Listed here are 7 crystals that contain phosphorus together with their volume per atom, band gap and density, which were obtained from B3LYP calculations in VASP 6.6.1. As for the mean atomic mass, it is fixed by the formula and does not depend on the calculations.

| crystal | structure | volume per atom (Å³) | band gap (eV) | density (g/cm³) | mean atomic mass (u) |
|---|---|---|---|---|---|
| ScCdPS | R3m | 26.64 | 3.08 | 3.43 | 55.1 |
| AlCdPS | R3m | 23.30 | 3.01 | 3.61 | 50.6 |
| MgSiP2 | I-42d | 21.33 | 2.76 | 2.23 | 28.6 |
| SrMg2P2 | P-3m1 | 23.68 | 2.69 | 2.78 | 39.6 |
| Mg2SiPbP4 | I-4 | 24.19 | 1.91 | 3.50 | 51.0 |
| InCdPS | R3m | 26.76 | 1.65 | 4.50 | 72.6 |
| MgPbP2 | I-42d | 27.32 | 1.24 | 4.46 | 73.4 |

In most cases, a larger volume per atom goes together with a higher mean atomic mass. Compared with AlCdPS, SrMg2P2 has a larger volume per atom (23.68 Å³ vs. 23.30 Å³) and still a lower mean atomic mass (39.6 u vs. 50.6 u), contrary to the trend. The smallest volume per atom is found for MgSiP2 (21.33 Å³), the largest volume per atom for MgPbP2 (27.32 Å³).